Crystals that contain copper: densities of states near the Fermi level

Calculated values of densities of states near the Fermi level for 11 crystals that contain copper are collected in the table. The calculations used r2SCAN+SOC in the unnamed code. The crystal structures were relaxed beforehand with another method, r2SCAN. The mean atomic mass is not a result of the calculations but follows directly from the formula.

| crystal | structure | DOS within 0.2 eV of the Fermi level (states/eV per atom) | mean atomic mass (u) |
|---|---|---|---|
| Al4CuRu | I422 | 0.461 | 45 |
| CuAuPd2Sn | P3m1 | 0.424 | 118 |
| CuAgPdSn | R3m | 0.317 | 99 |
| SrCu2O3 | Cmmm | 0.304 | 44 |
| Al3Cu3Ag | R3m | 0.286 | 54 |
| CuAg5Sn2 | Pm | 0.260 | 105 |
| Cu3SbS4 | I-42m | 0.146 | 55 |
| CuGeAsSe | R3m | 0.129 | 73 |
| Cu2SnTe3 | Imm2 | 0.090 | 105 |
| Cu2GeS3 | Imm2 | 0.062 | 49 |
| Cu2SnS3 | Imm2 | 0.044 | 57 |

Here, knowing the density of states near the Fermi level of a crystal says little about its mean atomic mass. Taking the 3 crystals that contain sulfur as one group, their mean density of states near the Fermi level is 0.084 states/eV per atom, against 0.284 states/eV per atom for the rest.